In this section I turn to 7 crystals that contain germanium. Their density of states near the Fermi level and formation energy, as listed below, come from calculations with LDA that I carried out in VASP. Unlike the other columns, the mean atomic mass requires no calculation of the kind described here, since it is fixed by the formula.

```
crystal            DOS within 0.2 eV of the Fermi level (states/eV per atom)  mean atomic mass (u)  formation energy (eV/atom)
Pt2SiGe (Pmn2_1)                                                       0.229                122.72                      -0.616
Ce2SiGe (Pmn2_1)                                                       2.929                 95.24                      -0.596
TaMoSi3Ge (P4mm)                                                       0.240                 72.30                      -0.445
Fe3Ge2 (P-6m2)                                                         0.971                 62.56                      -0.165
Ni2SiGe (P2_1/m)                                                       0.279                 54.53                      -0.496
Si3Ge2Sn2C3 (R3m)                                                      0.170                 50.30                       0.330
ZnGeN2 (P-6m2)                                                         0.320                 41.51                       0.458
```

Looking down the table, I see that the crystals with a higher mean atomic mass mostly show a lower formation energy. Consider TaMoSi3Ge and Ni2SiGe. The mean atomic mass is 72.30 u for TaMoSi3Ge and 54.53 u for Ni2SiGe, so TaMoSi3Ge has the higher mean atomic mass. Its formation energy, however, is higher: -0.445 eV/atom, as against -0.496 eV/atom.